## Calculated electron affinity, ionisation energy and minimum direct gap of sheets that contain sulfur

For 18 sheets that contain sulfur, the electron affinity, ionisation energy and minimum direct gap given here were obtained from LDA calculations carried out with SIESTA 5.4.2. Before these calculations, all structures were relaxed with r2SCAN+D3(BJ).

| crystal | form | electron affinity (eV) | ionisation energy (eV) | minimum direct gap (eV) |
|---|---|---|---|---|
| GaS | single layer | 3.7 | 6.2 | 2.736 |
| WSeS | 2 layers | 4.0 | 5.4 | 1.697 |
| WMoSe2S2 | single layer | 4.3 | 5.8 | 1.545 |
| Sb2S3 | single layer | 4.5 | 5.7 | 1.299 |
| In6Se5S | single layer | 4.5 | 6.1 | 1.640 |
| InSb2S4Cl | single layer | 4.8 | 6.2 | 1.409 |
| In2SeS | 2 layers | 4.8 | 5.9 | 1.142 |
| Pt2Se3S | 2 layers | 5.0 | 5.4 | 0.826 |
| Pt2Sn3S10 | 2 layers | 5.1 | 6.5 | 1.505 |
| PtSn2S6 | 2 layers | 5.1 | 6.5 | 1.645 |
| HfSeS | 5 layers | 5.4 | 5.9 | 0.549 |
| Sn3Se2S4 | single layer | 5.4 | 6.4 | 0.922 |
| ZrS2 | 2 layers | 5.5 | 6.5 | 1.517 |
| TiZnAs2S8 | single layer | 5.5 | 5.9 | 0.333 |
| ZrHfS4 | 2 layers | 5.6 | 6.6 | 1.010 |
| ZrHfTiS6 | 2 layers | 5.7 | 6.3 | 1.000 |
| Zr2PtSnS8 | single layer | 5.7 | 6.5 | 0.888 |
| Zr2HfSnS8 | single layer | 5.8 | 6.6 | 1.152 |

- The electron affinity and the ionisation energy tend to rise together: where the electron affinity is larger, the ionisation energy is mostly higher too.
- The tendency does not hold for every pair. Pt2Se3S has the larger electron affinity (5.0 eV against 3.7 eV for GaS), yet its ionisation energy of 5.4 eV is lower than that of GaS, at 6.2 eV.
- A further exception concerns TiZnAs2S8 and Pt2Sn3S10: TiZnAs2S8 has the larger electron affinity of the two, 5.5 eV against 5.1 eV, yet its ionisation energy is lower than that of Pt2Sn3S10, with 5.9 eV compared with 6.5 eV.
- Taken separately, the 5 crystals that contain zirconium average 5.7 eV in electron affinity, and the rest average 4.8 eV.
- The electron affinity ranges from 3.7 eV for GaS up to 5.8 eV for Zr2HfSnS8.